The values in the table are computed ones: the surface energy, minimum direct gap and electron affinity of 8 films that contain oxygen, from PBEsol runs in the unnamed code.

\begin{tabular}{lrrrrr}
\hline
crystal & crystal structure & film & surface energy (J/m²) & minimum direct gap (eV) & electron affinity (eV) \\
\hline
SnO2(101) & rutile & 8.0 Å & 1.6 & 0.808 & 6.4 \\
GaHO2(010) & Pnma & 7.4 Å & 1.4 & 2.584 & 4.1 \\
SrSnO3(001) & Pnma & 8.6 Å & 1.3 & 1.332 & 4.6 \\
La2ScInO6(010) & P2\_1/c & 5.7 Å & 1.1 & 2.980 & 2.0 \\
Mg2ZnCdO4(11-20) & P3m1 & 6.7 Å & 1.1 & 1.631 & 4.1 \\
ThZrTiO6(010) & Cm & 5.8 Å & 1.0 & 3.233 & 2.8 \\
Li3AlGa2O6(010) & Cm & 13.8 Å & 0.8 & 1.667 & 4.3 \\
RbReO4(001) & I4\_1/a & 9.7 Å & 0.1 & 4.338 & 3.2 \\
\hline
\end{tabular}

A smaller minimum direct gap is usually found in the crystals with a larger electron affinity, although not in every case. The tendency does not hold for RbReO4(001) and La2ScInO6(010). The electron affinity of RbReO4(001) is larger, 3.2 eV compared with 2.0 eV, but its minimum direct gap, 4.338 eV, is larger than that of La2ScInO6(010), 2.980 eV. In the minimum direct gap column the two ends are RbReO4(001) and SnO2(101): RbReO4(001) has the largest minimum direct gap with 4.338 eV, and SnO2(101) the smallest minimum direct gap with 0.808 eV.